### Band gap, effective electron mass and effective hole mass of single layers

Table of band gap, effective electron mass and effective hole mass for 11 single layers. The calculations were done in GPAW with GLLB-SC. All geometries had been relaxed with rev-vdW-DF2 before this step.

```
crystal,band gap (eV),electron mass (mₑ),hole mass (mₑ)
ZnSnS2,3.0,0.61,2.11
GeSiO3,7.2,1.29,1.90
MgSnO2,3.6,0.69,1.29
GeSnBi4Te8,1.3,0.12,0.64
In2BrCl,4.1,0.36,0.58
Mo2SeS3,2.3,0.50,0.58
MoS2,2.4,0.45,0.56
BiIO,3.1,0.23,0.50
WS2,2.5,0.31,0.41
Si3H,1.5,0.22,0.23
Sn2BiSb3Te8,1.1,0.12,0.18
```

Band gap and effective electron mass tend to go up together here: where the band gap is larger, the effective electron mass is mostly larger as well. BiIO and Mo2SeS3 don't fit this. The band gap of BiIO is larger (3.1 eV vs. 2.3 eV), but its effective electron mass of 0.23 mₑ is smaller than the 0.50 mₑ of Mo2SeS3. The band gap of GeSiO3 is largest in the table at 7.2 eV, while that of Sn2BiSb3Te8 is smallest at 1.1 eV. If we group the 3 crystals that contain oxygen on their own, their band gap averages 4.6 eV. The others average 2.3 eV.